### Crystals that contain molybdenum: mean nearest-neighbour distance and density

The following table gives the mean nearest-neighbour distance and density for 11 crystals that contain molybdenum. Every entry is the result of an EAM calculation performed with LAMMPS.

```
crystal   structure  mean nearest-neighbour distance (Å)  density (g/cm³)
ZrMo      CsCl type                               2.8902              8.4
ZrCu6Mo        Pmm2                               2.5545              8.9
Cu4Mo          I4/m                               2.4512              9.2
NiMo3          P2/m                               2.6605              9.6
AgMo7          C2/m                               2.7207             10.1
ZrWMo          Imma                               2.8414             11.2
TaMo5        P4/mmm                               2.7428             11.5
Pd7PtMo4         C2                               2.7699             11.7
WMo5           P2/m                               2.7289             11.7
TaMo           Cmmm                               2.7795             13.8
W3Mo       P4_2/mmc                               2.6193             16.2
```

Of the crystals in the table, ZrMo has the largest mean nearest-neighbour distance, 2.8902 Å, and Cu4Mo the smallest, 2.4512 Å. Between mean nearest-neighbour distance and density the table shows no evident connection.